### Crystals of three elements and their Fermi velocity, degree of spin polarisation near the Fermi level and maximum atomic spin moment

I calculated the Fermi velocity, degree of spin polarisation near the Fermi level and maximum atomic spin moment of 9 crystals of three elements with PBEsol, running GPAW 26.7.0, and set out the values in the table below.

| crystal | structure | mean Fermi velocity (×10⁵ m/s) | degree of spin polarisation (%) | max. spin moment of an atom (μB) |
|---|---|---|---|---|
| VMnP2 | P-3m1 | 2.53 | 11.32 | 1.36 |
| TiCo2Ni | P4/mmm | 2.37 | 55.69 | 0.91 |
| Co2NiRu | Cmmm | 2.90 | 17.22 | 1.31 |
| CoNiCu | P3m1 | 3.07 | 66.43 | 1.61 |
| FeCoPt | P3m1 | 2.69 | 63.98 | 2.68 |
| ScTiCu2 | P4/mmm | 2.40 | 23.08 | 0.31 |
| MnGaPt2 | Heusler | 6.20 | 17.58 | 3.59 |
| MnAl2Ru | P4/mmm | 3.68 | 50.06 | 2.21 |
| Co2SiGe | P4/mmm | 2.79 | 52.20 | 0.60 |

On the whole, crystals with a larger maximum atomic spin moment also have a higher Fermi velocity, although the rule is not without exceptions. Consider VMnP2 and Co2SiGe. The maximum atomic spin moment is 1.36 μB for VMnP2 and 0.60 μB for Co2SiGe, so VMnP2 has the larger maximum atomic spin moment. Its Fermi velocity, however, is lower: 2.53 ×10⁵ m/s, as against 2.79 ×10⁵ m/s.